Results for films that contain nickel: density of states near the Fermi level and work function

Using SIESTA 5.4.2 with RPBE, we obtained the density of states near the Fermi level and work function of 16 films that contain nickel, listed in the table below. All crystals entered the calculations in structures previously relaxed with PBE.

| crystal | crystal structure | film | DOS within 0.2 eV of the Fermi level (states/eV per atom) | work function (eV) |
|---|---|---|---|---|
| VNi2Cu3(111) | – | 13 Å, V at the surface | 0.720 | 3.478 |
| NiSi(001) | Pnma | 8.5 Å | 0.523 | 4.277 |
| Ni2Cu3(10-11) | R-3m | 8.7 Å | 0.867 | 4.138 |
| Fe3Co2Ni(010) | Cmmm | 17.5 Å | 0.909 | 4.259 |
| VNiPt(010) | Imm2 | 9.1 Å | 1.299 | 4.088 |
| Ni2SiGe(010) | Pmc2_1 | 17.2 Å | 0.442 | 3.886 |
| TaNi2Cu3(111) | – | 13 Å, Ta at the surface | 0.834 | 3.180 |
| Ni2SeS(11-20) | P-6m2 | 7.1 Å | 1.064 | 4.628 |
| NiO(001) | rock salt | 8.4 Å | 0.425 | 4.025 |
| Ni2CuSn(100) | Ama2 | 6.5 Å | 0.728 | 4.357 |
| FeNi(010) | P4/mmm | 3.6 Å | 1.337 | 3.973 |
| InNi3(111) | Cu3Au type | 6.5 Å | 1.183 | 4.275 |
| HfNi2Sb(10-10) | P6_3/mmc | 3.7 Å | 1.088 | 3.053 |
| NiPdGe(100) | P4/nmm | 3.6 Å | 0.522 | 4.442 |
| CoNiSiGe(010) | P2_1/m | 9.7 Å | 0.495 | 4.305 |
| HfCoNiSi2(100) | I-4m2 | 3.7 Å | 0.575 | 4.088 |

The density of states near the Fermi level and the work function show no clear relation in this table. Crystals that contain silicon (4 in the table) reach a mean density of states near the Fermi level of 0.509 states/eV per atom, compared with 0.915 states/eV per atom for the rest.